## Survey of band gaps in crystals that contain boron

Calculations with HSE06 in VASP 6.6.1 gave the band gaps of the 20 crystals that contain boron shown below. Prior to the calculations, each structure was relaxed using PBE. The mean atomic mass is not a computed result. It follows from the chemical formula.

```
crystal     structure  band gap (eV)  mean atomic mass (u)
AlBN2           P-4m2          4.384                    16
Al2GaBN4         P3m1          4.641                    24
Al4B3P7            Cm          1.556                    26
Al3Ga2BN6        P3m1          4.164                    26
B2AsN            P3m1          0.306                    28
BaScAlB2O7         R3          6.091                    29
Sr2MgB2O6        C2/m          6.322                    29
B5SbP6             Cm          0.000                    30
Al4B4As3P5       P3m1          0.548                    33
B3SbP2           P3m1          0.888                    36
InBPN            P3m1          0.624                    43
InBP2           P-4m2          0.882                    47
AlBAs2            R3m          1.195                    47
B3Sb2N           P3m1          0.000                    48
PbB2C2         I4/mcm          0.000                    51
B4Sb3As         P-4m2          1.294                    60
GaB2Sb2As        P3m1          0.000                    68
InBSbP           Pmm2          0.000                    70
Al3BSb4         P-43m          0.618                    72
In3B3Sb5As       P3m1          0.000                    88
```

Averaged over the 8 crystals that contain antimony, the band gap is 0.350 eV. The remaining crystals average 2.559 eV. Where the mean atomic mass is higher, the band gap is mostly smaller. The trend does not hold for B4Sb3As against B5SbP6. Although B4Sb3As has a higher mean atomic mass, 60 u compared with 30 u, its band gap of 1.294 eV is larger than the 0.000 eV of B5SbP6.